Crystals that contain chlorine: minimum direct gaps

For 11 crystals that contain chlorine, the minimum direct gaps were calculated with SCAN, using GPAW 26.7.0. The results are collected in the table that follows. The crystal structures used here had previously been relaxed with PBE. Unlike the other columns, the mean atomic mass was not calculated but derived from each formula.

| crystal | minimum direct gap (eV) | mean atomic mass (u) |
|---|---|---|
| Cs2SnPbCl6 (P4/mmm) | 1.69 | 80 |
| InTlBrCl (P4mm) | 2.12 | 109 |
| K2PtCl4 (P4/mmm) | 2.26 | 59 |
| Cs6Cl4O (R-3c) | 2.28 | 87 |
| Cs2AgAsCl6 (Fm-3m) | 2.56 | 66 |
| Cs2GaAgCl6 (P-3m1) | 2.67 | 66 |
| BaCaCl2F2 (R-3m) | 3.68 | 48 |
| CsNaICl (R3m) | 4.01 | 80 |
| CsRbICl (R3m) | 4.29 | 95 |
| Cs3BrCl2 (Immm) | 4.95 | 92 |
| K3BrCl2 (Immm) | 5.19 | 45 |

Of all the entries, K3BrCl2 shows the largest minimum direct gap and Cs2SnPbCl6 the smallest: 5.19 eV against 1.69 eV. Within this set, mean atomic mass and minimum direct gap vary without an evident link. A mean minimum direct gap of 4.09 eV is found for the 3 entries that contain bromine, compared with 2.93 eV for the rest. These calculations do not reveal whether each crystal can be made in practice. Some of the structures considered here are purely hypothetical.